For 12 crystals that contain gallium, the maximum zone-centre phonon frequency without LO shift and isotopically pure lattice thermal conductivity at 300 K were calculated with PBEsol, using the unnamed code. The table collects the results.

| crystal | max. phonon at Γ, no LO shift (cm⁻¹) | lattice thermal conductivity at 300 K, single isotopes (W/(m K)) |
|---|---|---|
| Ga3In2Sb5 (I-4m2) | 213.5 | 10.14 |
| Ga2In4Sb3As3 (P3m1) | 218.8 | 7.67 |
| Ga5Sb2As3 (Imm2) | 256.5 | 15.91 |
| Ga2Se3 (Imm2) | 275.0 | 5.63 |
| Ga2Ru (Fddd) | 293.0 | 8.22 |
| GaIn4Sb2P3 (Imm2) | 306.5 | 8.04 |
| Ga6Sb5P (Pmm2) | 332.6 | 14.31 |
| GaIn5AsP5 (Pmm2) | 336.5 | 21.55 |
| AlGaIn2As4 (R3m) | 355.1 | 16.13 |
| AlGa2InAs4 (P3m1) | 360.9 | 16.27 |
| AlGaIn2P4 (R3m) | 436.7 | 32.52 |
| Al5GaP6 (P3m1) | 475.7 | 46.56 |

As a rule, though not without exceptions, a higher maximum zone-centre phonon frequency without LO shift goes with a higher isotopically pure lattice thermal conductivity at 300 K in this table. Ga2Se3 and Ga3In2Sb5 go against the tendency. With 275.0 cm⁻¹ against 213.5 cm⁻¹, the maximum zone-centre phonon frequency without LO shift of Ga2Se3 is higher, while its isotopically pure lattice thermal conductivity at 300 K, 5.63 W/(m K), is lower than that of Ga3In2Sb5, 10.14 W/(m K).

A calculated result does not mean that the crystal can be made. Some of these crystals are so far only on paper.